Calculated density, width of the top valence band and volume per atom of crystals of two elements

The following table summarises density, width of the top valence band and volume per atom for 10 crystals of two elements. The values were computed in the unnamed plane-wave code at the PBE+D3(BJ) level.

```json
[
  {"crystal": "Rb2O (P-3m1)", "density (g/cm³)": 3.5, "top valence band width (eV)": 0.4, "volume per atom (Å³)": 29.69},
  {"crystal": "CrI3 (BiI3 type)", "density (g/cm³)": 5.5, "top valence band width (eV)": 0.7, "volume per atom (Å³)": 32.67},
  {"crystal": "CeO2 (CdI2 type)", "density (g/cm³)": 5.6, "top valence band width (eV)": 0.5, "volume per atom (Å³)": 16.94},
  {"crystal": "CdI2 (CdI2 type)", "density (g/cm³)": 5.7, "top valence band width (eV)": 1.2, "volume per atom (Å³)": 35.45},
  {"crystal": "PbI2 (2H-MoS2 type)", "density (g/cm³)": 6.2, "top valence band width (eV)": 0.6, "volume per atom (Å³)": 41.42},
  {"crystal": "AgI (rock salt)", "density (g/cm³)": 7.1, "top valence band width (eV)": 2.6, "volume per atom (Å³)": 27.42},
  {"crystal": "Bi2Se3 (tetradymite)", "density (g/cm³)": 7.7, "top valence band width (eV)": 1.4, "volume per atom (Å³)": 28.21},
  {"crystal": "PbS (Cmcm)", "density (g/cm³)": 7.8, "top valence band width (eV)": 2.1, "volume per atom (Å³)": 25.50},
  {"crystal": "Bi2Te3 (tetradymite)", "density (g/cm³)": 7.9, "top valence band width (eV)": 1.6, "volume per atom (Å³)": 33.65},
  {"crystal": "MoTe2 (2H-MoS2 type)", "density (g/cm³)": 8.0, "top valence band width (eV)": 1.0, "volume per atom (Å³)": 24.17}
]
```

The width of the top valence band is largest for AgI, with 2.6 eV, and smallest for Rb2O, with 0.4 eV. The width of the top valence band and the density tend to rise together, with a larger width of the top valence band usually accompanied by a higher density. An exception is seen for AgI and MoTe2: AgI has the larger width of the top valence band of the two (2.6 eV against 1.0 eV), yet its density is lower (7.1 g/cm³ against 8.0 g/cm³).